# Band gap and mean nearest-neighbour distance of crystals that contain potassium

The table below lists the band gap and mean nearest-neighbour distance of 16 crystals that contain potassium, all calculated with PBEsol in Quantum ESPRESSO.

| crystal | band gap (eV) | mean nearest-neighbour distance (Å) |
|---|---|---|
| K2Si2O5 (I4_1/a) | 4.50 | 1.82 |
| K2NaLiTa4O12 (Amm2) | 2.28 | 2.06 |
| KLaRu2O6 (Amm2) | 0.00 | 2.08 |
| KLaHfTiO6 (Pmm2) | 2.29 | 2.10 |
| K2MnCuF6 (Fm-3m) | 0.00 | 2.18 |
| K2TeOF4 (Cmcm) | 4.82 | 2.18 |
| K2MnF4 (I4/mmm) | 1.17 | 2.22 |
| K2MgCl2F2 (I4/mmm) | 5.05 | 2.24 |
| KGaSe2 (I-42d) | 1.73 | 2.62 |
| RbKInCuCl6 (F-43m) | 0.00 | 2.67 |
| K2BiSbS4 (C2/m) | 0.98 | 2.87 |
| KMnSb (P4/nmm) | 0.61 | 2.95 |
| KTlCl2 (P-3m1) | 3.54 | 3.13 |
| K3NaBr4 (Pm-3m) | 4.04 | 3.21 |
| K2IF (P4/mmm) | 4.12 | 3.24 |
| K4I3F (Pm-3m) | 3.78 | 3.39 |

For mean nearest-neighbour distance, the extremes are K4I3F (3.39 Å), with the largest value, and K2Si2O5 (1.82 Å), with the smallest value. In this table, mean nearest-neighbour distance and band gap show no clear relation to each other. Despite nearly matching mean nearest-neighbour distance (2.22 Å for K2MnF4, 2.24 Å for K2MgCl2F2), the two differ clearly in band gap, with 1.17 eV and 5.05 eV.